### Shear modulus, transverse speed of sound and band gap across a set of crystals with the cubic perovskite structure

Using CP2K with PBEsol, I calculated the shear modulus, transverse speed of sound and band gap of 13 crystals with the cubic perovskite structure, as listed below.

```
crystal,shear modulus (GPa),transverse speed of sound (km/s),band gap (eV)
CsSnBr3,9.19,1.50,0.337
CsCaBr3,12.28,1.80,4.282
CaLiH3,57.20,5.62,1.085
BaIrO3,68.51,2.67,0.000
SrMoO3,85.00,3.73,0.000
SrNbO3,86.84,3.88,0.000
HfPbO3,96.96,3.05,2.371
BaMoO3,97.64,3.72,0.000
BaNbO3,98.35,3.83,0.000
CaGeO3,120.20,4.93,0.239
BaSiO3,137.73,4.65,1.060
SrSiO3,156.95,5.36,2.495
CaSiO3,161.86,6.23,3.494
```

Crystals with a higher transverse speed of sound mostly had a higher shear modulus as well. This did not hold for CaLiH3 compared with BaMoO3. With a higher transverse speed of sound of 5.62 km/s against 3.72 km/s, CaLiH3 still had a lower shear modulus, 57.20 GPa against 97.64 GPa.